Computed distance to the site's neighbours and change in volume per atom of point defects in crystals that contain sulfur

Here we turn to 13 point defects in crystals that contain sulfur. Their distance to the site's neighbours and change in volume per atom, as listed in the table, come from calculations with PBE+D3(BJ) performed in GPAW 26.7.0.

| crystal | crystal structure | defect | mean distance to neighbours (Å) | change in volume (%) |
|---|---|---|---|---|
| MoTeS | P6_3mc | 12.5% N | 2.00 | −1.247 |
| W2SeS3 | P3m1 | 25% V | 2.36 | −1.258 |
| Ga4Se3S | P3m1 | Zn-doped, +2% biaxial strain in the (0001) plane, cell of 32 atoms | 2.44 | −1.852 |
| NbWSe2S2 | Pmm2 | 25% Cl | 2.48 | −1.515 |
| TiSnS4 | P-3m1 | As-doped, −1.2% biaxial strain in the (0001) plane, cell of 24 atoms | 2.58 | −1.894 |
| Pt3Se5S | P3m1 | 20% Cl | 2.60 | 2.041 |
| WMoTe2S2 | Pm | 12.5% As | 2.61 | −0.062 |
| Zr2Sn2SeS7 | P3m1 | 25% Sb | 2.62 | 0.420 |
| Ga8Te2Se5S | P3m1 | 16.7% Br | 2.64 | −0.650 |
| NbSeS | P3m1 | 8.33% In | 2.69 | 2.027 |
| MoSeS | P3m1 | 25% Sb | 2.72 | 5.585 |
| SnSeS | Cm | Sb-doped, cell of 27 atoms | 2.93 | −0.672 |
| Sn2SeS3 | P3m1 | 16.7% I | 3.10 | 6.184 |

Of the crystals listed, Sn2SeS3 with 16.7% I has the largest change in volume per atom, at 6.184 %, and As-doped TiSnS4 the smallest, at −1.894 %. A larger change in volume per atom generally goes along with a larger distance to the site's neighbours in this table. A comparison of Pt3Se5S with 20% Cl with Sb-doped SnSeS runs the other way. With 2.041 % against −0.672 %, the change in volume per atom of Pt3Se5S with 20% Cl is larger, while its distance to the site's neighbours, 2.60 Å against 2.93 Å, is smaller.